## Table of maximum gap near the Fermi level and outward shift of the neighbours for selenium vacancies

For 15 selenium vacancies, the maximum gap near the Fermi level and outward shift of the neighbours were calculated with r2SCAN, using VASP. The results are given in the table below.

\begin{tabular}{lrrrr}
\hline
crystal & crystal structure & defect & max. gap near the Fermi level (eV) & mean outward shift of neighbours (Å) \\
\hline
Cd2HgTe2Se & P3m1 & Se vacancy, cell of 23 atoms & 0.718 & -0.048 \\
MgSn2Pb3Se6 & P3m1 & Se vacancy (site 5 of 6), cell of 35 atoms & 0.272 & -0.121 \\
ThSeO & P4/nmm & Se vacancy, cell of 23 atoms & 1.643 & -0.026 \\
Ga2Se3 & Cc & Se vacancy (site 1 of 3), cell of 29 atoms & 1.726 & -0.151 \\
CdSe & zinc blende & Se vacancy, cell of 31 atoms & 1.782 & -0.467 \\
Zn2Cd4Se5S & P3m1 & Se vacancy (site 3 of 5), cell of 35 atoms & 1.385 & -0.359 \\
RuSe2 & Pa-3 & Se vacancy, cell of 23 atoms & 0.370 & -0.009 \\
Zn2HgSeS2 & P3m1 & Se vacancy (next to 1 Hg and 3 Zn), cell of 35 atoms & 0.474 & -0.178 \\
PbBi2Se4 & – & Se vacancy (3-fold site), sheet, cell of 27 atoms & 0.730 & -0.063 \\
ZnCd5Te3Se3 & Cm & Se vacancy (site 2 of 3), cell of 35 atoms & 1.209 & -0.246 \\
CdHgTeSe & Pmm2 & Se vacancy, cell of 31 atoms & 0.868 & -0.074 \\
ZrSeS & Imma & Se vacancy, cell of 23 atoms & 0.922 & 0.319 \\
Na2SeO4 & Fddd & Se vacancy, cell of 27 atoms & 2.359 & -0.371 \\
Al2Se3 & Cc & Se vacancy (site 3 of 3), cell of 29 atoms & 2.465 & 0.090 \\
Be4TeSe3 & P-43m & Se vacancy, cell of 31 atoms & 1.713 & -0.089 \\
\hline
\end{tabular}

The outward shift of the neighbours is largest for the Se vacancy in ZrSeS, at 0.319 Å, and smallest for the Se vacancy in CdSe, at -0.467 Å. In this set of crystals, the maximum gap near the Fermi level does not follow the outward shift of the neighbours in any recognizable way.